**Calculated density, mean nearest-neighbour distance, band gap and formation energy for crystals that contain calcium**

This entry collects density, mean nearest-neighbour distance, band gap and formation energy of 12 crystals that contain calcium, each obtained with PBEsol in VASP.

| crystal | density (g/cm³) | mean nearest-neighbour distance (Å) | band gap (eV) | formation energy (eV/atom) |
|---|---|---|---|---|
| Ca2LiGe (F-43m) | 2.9 | 3.11 | 0.000 | -0.1937 |
| CaMgSi (P4/nmm) | 2.2 | 2.86 | 0.000 | -0.4339 |
| Ca3AsPO8 (R3m) | 3.8 | 1.78 | 4.368 | -2.6450 |
| CaZrCu2S4 (Pc) | 4.7 | 2.35 | 0.810 | -1.1940 |
| Ca3NbO4 (Pm-3m) | 4.6 | 2.32 | 0.000 | -2.5715 |
| Ca3Ag8 (Im-3m) | 7.0 | 2.85 | 0.000 | -0.2240 |
| BaCaHf2O6 (Pm) | 7.5 | 2.15 | 3.421 | -3.4338 |
| CaAlCuSb2 (P3m1) | 4.9 | 2.70 | 0.000 | -0.3692 |
| CaMgAsI (Pmm2) | 3.1 | 2.72 | 1.018 | -0.9015 |
| CaZn5Te6 (P-31m) | 6.4 | 2.85 | 0.000 | -0.3419 |
| Ca2In2O5 (C2/c) | 5.3 | 2.15 | 1.035 | -2.1442 |
| CaC2 (R-3m) | 2.1 | 1.70 | 2.502 | 0.1116 |

As a rule, though not strictly, the band gap falls as the mean nearest-neighbour distance rises in this table. CaMgAsI and Ca3NbO4 go against this tendency: CaMgAsI has the larger mean nearest-neighbour distance (2.72 Å against 2.32 Å), yet its band gap is larger (1.018 eV against 0.000 eV). The mean nearest-neighbour distances span 1.70 Å (CaC2) to 3.11 Å (Ca2LiGe).